The density, minimum optical phonon frequency and lattice parameter b of 7 crystals of space group Pm were computed at the CHGNet 0.3.0 level with the chgnet package. The table below gives the results.

```
crystal    density (g/cm³)  min. optical phonon at Γ (cm⁻¹)  b (Å)
LaLu2BiO6              9.0                            -41.9  3.858
GaIn3N4                6.6                             71.9  3.478
ZrWSi2O8               6.2                             88.7  2.937
TaV2BiO10              5.4                           -208.3  3.848
WSiO5                  5.1                            120.7  3.234
TaV2SbO10              5.0                           -110.9  3.840
Ge2TeS                 5.0                            -86.1  3.984
```

WSiO5 had the highest minimum optical phonon frequency, at 120.7 cm⁻¹, and TaV2BiO10 the lowest, at -208.3 cm⁻¹. In general, the minimum optical phonon frequency was lower where the lattice parameter b was larger. LaLu2BiO6 (lattice parameter b 3.858 Å, minimum optical phonon frequency -41.9 cm⁻¹) and TaV2SbO10 (lattice parameter b 3.840 Å, minimum optical phonon frequency -110.9 cm⁻¹) did not fit: the crystal with the larger lattice parameter b had the higher minimum optical phonon frequency.

Imaginary phonon frequencies were reported with a minus sign in the table. Their presence meant the structure could not be stable in this form. Not all of these crystals are necessarily obtainable in practice, and some are purely hypothetical. Calculations of this kind did not settle that question.